Calculated formation energy and density for a set of crystals that contain hafnium

Here we give the formation energy and density for 9 crystals that contain hafnium. These are calculated values, obtained with SevenNet-0 in SevenNet. The mean atomic mass column needs no calculation, since it is fixed by the formula of each crystal.

```
crystal,structure,formation energy (eV/atom),density (g/cm³),mean atomic mass (u)
Y2HfTiC8,Pmmm,0.0692,6.935,41.7
Sr3HfSn2O9,Cmmm,-2.6250,6.498,54.9
Hf3GeO8,Cmmm,-2.8741,9.626,61.3
ZrHfC2,R-3m,-0.9304,9.479,73.4
ZrHfN2,P-3m1,-1.7182,10.308,74.4
Zr2Hf3N5,C2/m,-1.7607,10.960,78.8
HfTiO,P2/m,-1.8903,9.818,80.8
ZrHf3C4,Pm-3m,-0.9650,11.011,84.3
ZrHfN,Cmmm,-1.2637,9.810,94.6
```

At the two ends of the formation energy range stand Y2HfTiC8, at the top with 0.0692 eV/atom, and Hf3GeO8, at the bottom with -2.8741 eV/atom. The mean atomic mass and the formation energy appear to vary independently here. Mean formation energy: -0.6087 eV/atom for the 3 crystals that contain carbon, -2.0220 eV/atom for all others.